## Surface energy and work function, films with (110) faces that contain gold

For 10 films with (110) faces that contain gold, surface energy and work function as calculated with PBEsol using VASP 6.6.1.

| crystal | crystal structure | film | surface energy (J/m²) | work function (eV) |
|---|---|---|---|---|
| CuAu(110) | P4/mmm | 16.0 Å | 1.42 | 5.01 |
| Li3Au(110) | Fm-3m | 8.8 Å | 0.70 | 3.20 |
| InAgAu(110) | half-Heusler | 11.3 Å | 0.77 | 4.38 |
| Mn2AlAu(110) | Pmmm | 4.5 Å | 1.53 | 4.62 |
| ScAuSn(110) | half-Heusler | 6.8 Å | 1.45 | 4.42 |
| MgAu(110) | CsCl type | 13.8 Å | 0.97 | 4.17 |
| Li2AuSn(110) | F-43m | 4.6 Å | 0.73 | 3.89 |
| TiCu2Au(110) | P4/mmm | 4.5 Å | 1.47 | 4.48 |
| Al3Ni2Au3(110) | P4mm | 6.9 Å | 1.08 | 4.75 |
| ScInAu2(110) | Heusler | 4.7 Å | 1.06 | 4.29 |

Crystals with a higher surface energy mostly have a larger work function. For Mn2AlAu(110) the surface energy is higher than for CuAu(110) (1.53 J/m², 1.42 J/m²), but the work function is smaller (4.62 eV, 5.01 eV). Mn2AlAu(110) has the highest surface energy (1.53 J/m²), and Li3Au(110) has the lowest surface energy (0.70 J/m²).